**Computed volume per atom, minimum optical phonon frequency, maximum zone-centre phonon frequency without LO shift and formation energy of crystals that contain potassium**

We calculated volume per atom, minimum optical phonon frequency, maximum zone-centre phonon frequency without LO shift and formation energy for 18 crystals that contain potassium. The runs used PET-OMat-S in UPET. Results are in the table.

| crystal | structure | volume per atom (Å³) | min. optical phonon at Γ (cm⁻¹) | max. phonon at Γ, no LO shift (cm⁻¹) | formation energy (eV/atom) |
|---|---|---|---|---|---|
| K3LuI6 | Fm-3m | 50.405 | −47.9 | 136.9 | −1.488 |
| K2CuBr2Cl | P3m1 | 28.714 | −56.3 | 184.8 | −1.301 |
| KGe2Br5 | I4/mcm | 32.569 | −88.3 | 225.1 | −0.998 |
| K6HS2Cl | C2 | 39.156 | −56.6 | 663.9 | −0.968 |
| KMoAsCl2 | P-6m2 | 27.341 | 75.2 | 275.4 | −0.874 |
| KLaSn2Se6 | P4/mmm | 30.028 | −53.4 | 192.5 | −0.772 |
| KPS3 | C2/m | 29.066 | 40.4 | 635.9 | −0.688 |
| KGdRu2S6 | P4/mmm | 20.130 | −67.0 | 595.5 | −0.667 |
| KLaAs | Imm2 | 31.958 | −29.4 | 174.1 | −0.569 |
| KLi2CuS2 | P-6m2 | 18.561 | −161.0 | 371.9 | −0.475 |
| KBaAl2Au2 | Cm | 26.861 | 37.4 | 250.2 | −0.338 |
| K4CuP2 | R-3m | 34.016 | 57.9 | 393.1 | −0.292 |
| KScAl2Au2 | Cm | 22.270 | 61.7 | 322.4 | −0.262 |
| K2FeAgH6 | P4/mmm | 12.325 | 66.5 | 1577.9 | 0.011 |
| KCuH3 | cubic perovskite | 10.328 | 194.3 | 977.2 | 0.027 |
| KAg2BN2 | I4/mmm | 15.504 | −34.3 | 1619.4 | 0.046 |
| KSnH3 | cubic perovskite | 16.684 | −1061.3 | 529.6 | 0.093 |
| KAlSi | half-Heusler | 25.784 | 212.1 | 283.2 | 0.389 |

- The volume per atom of K3LuI6 is the largest in the set (50.405 Å³). The volume per atom of KCuH3 is the smallest (10.328 Å³).
- Sorting by volume per atom roughly reverses the order by formation energy. A larger volume per atom mostly means a lower formation energy.
- Compare K4CuP2 and KMoAsCl2. Volume per atom: 34.016 Å³ and 27.341 Å³. Formation energy: −0.292 eV/atom and −0.874 eV/atom. So K4CuP2 has the larger volume per atom but the higher formation energy.
- KAlSi and K2FeAgH6 are another exception. KAlSi has the larger volume per atom (25.784 Å³ against 12.325 Å³), but its formation energy is higher (0.389 eV/atom against 0.011 eV/atom).

Read negative values as imaginary frequencies. Any such value means this form of the structure is not stable.